**Calculated distance to the site's neighbours and change in volume per atom of point defects in crystals that contain cadmium**

This table holds calculated values of the distance to the site's neighbours and change in volume per atom for 10 point defects in crystals that contain cadmium. All calculations used PET-OMat-S+D3(BJ) and were run in UPET.

\begin{tabular}{lrrrr}
\hline
crystal & crystal structure & defect & mean distance to neighbours (Å) & change in volume (\%) \\
\hline
Zn3CdO4 & P3m1 & 25\% N & 1.99 & -0.677 \\
MgZnCdS3 & P3m1 & Se-doped, cell of 24 atoms & 2.68 & 1.248 \\
Cd2SeS & P3m1 & In-doped, cell of 36 atoms & 2.55 & 0.332 \\
CdHgS2 & P3m1 & 12.5\% Br & 2.88 & 4.689 \\
CdTe & wurtzite & In-doped, cell of 36 atoms & 2.83 & 0.521 \\
MgCdSn2O6 & R3 & Nb-doped, cell of 40 atoms & 2.04 & -0.267 \\
ZnCdTe2 & R3m & Ga-doped, −3\% biaxial strain in the (0001) plane, cell of 28 atoms & 2.65 & 0.747 \\
Mg3CdS4 & R3m & In-doped, −1.5\% biaxial strain in the (111) plane, cell of 32 atoms & 2.48 & -0.194 \\
Cd2HgTe2S & P3m1 & Bi-doped, cell of 24 atoms & 2.82 & 0.424 \\
CdHgTeS & Cm & 12.5\% Ga, +1.5\% biaxial strain in the (11-20) plane & 2.46 & -0.487 \\
\hline
\end{tabular}

As a rule, the change in volume per atom tends to be larger where the distance to the site's neighbours is larger. Compare In-doped CdTe and Se-doped MgZnCdS3: In-doped CdTe has a larger distance to the site's neighbours, 2.83 Å against 2.68 Å, and still its change in volume per atom of 0.521 % is smaller than the 1.248 % of Se-doped MgZnCdS3.

The tendency also fails for Bi-doped Cd2HgTe2S and Ga-doped ZnCdTe2. Although the distance to the site's neighbours of Bi-doped Cd2HgTe2S (2.82 Å) is larger than that of Ga-doped ZnCdTe2 (2.65 Å), the change in volume per atom of Bi-doped Cd2HgTe2S (0.424 %) is smaller than that of Ga-doped ZnCdTe2 (0.747 %). At the top of the range in distance to the site's neighbours sits CdHgS2 with 12.5% Br with 2.88 Å, and at the bottom Zn3CdO4 with 25% N with 1.99 Å.